**Table of work function and density of states near the Fermi level for films with (001) faces**

For 12 films with (001) faces I ran PBE calculations in GPAW. The table shows the resulting work function and density of states near the Fermi level. The structures were relaxed beforehand with PBEsol, not with the method used for these values.

| crystal | crystal structure | film | work function (eV) | DOS within 0.2 eV of the Fermi level (states/eV per atom) |
|---|---|---|---|---|
| MoAs(001) | Pnma | 9.6 Å | 4.63 | 0.845 |
| Ta3In(001) | – | 13 Å, In at the surface | 3.68 | 0.739 |
| In(001) | – | 9 Å, In at the surface | 3.93 | 0.575 |
| Ti2WSi6(001) | C2/m | 9.1 Å | 4.87 | 0.547 |
| IrS2(001) | Pa-3 | 8.5 Å | 5.00 | 0.467 |
| PdSi(001) | Pnma | 12.2 Å | 4.57 | 0.399 |
| NiSi(001) | Pnma | 11.0 Å | 4.40 | 0.371 |
| FeF2(001) | rutile | 4.2 Å | 3.24 | 0.366 |
| Ni3PdSi4(001) | – | 11 Å, Pd at the surface | 4.52 | 0.334 |
| MoSi2(001) | I4/mmm | 15.7 Å | 4.46 | 0.246 |
| YP(001) | rock salt | 11.2 Å | 4.02 | 0.083 |
| GeSn(001) | Pmma | 18.5 Å, H-capped | 4.40 | 0.047 |

Of all the entries, IrS2(001) comes out with the largest work function (5.00 eV), while the smallest work function belongs to FeF2(001) (3.24 eV). For these entries the density of states near the Fermi level and the work function look unrelated, at least without a clear trend one way or the other. The density of states near the Fermi level of NiSi(001) (0.371 states/eV per atom) is very close to that of FeF2(001) (0.366 states/eV per atom). Their work function is not: I get 4.40 eV and 3.24 eV.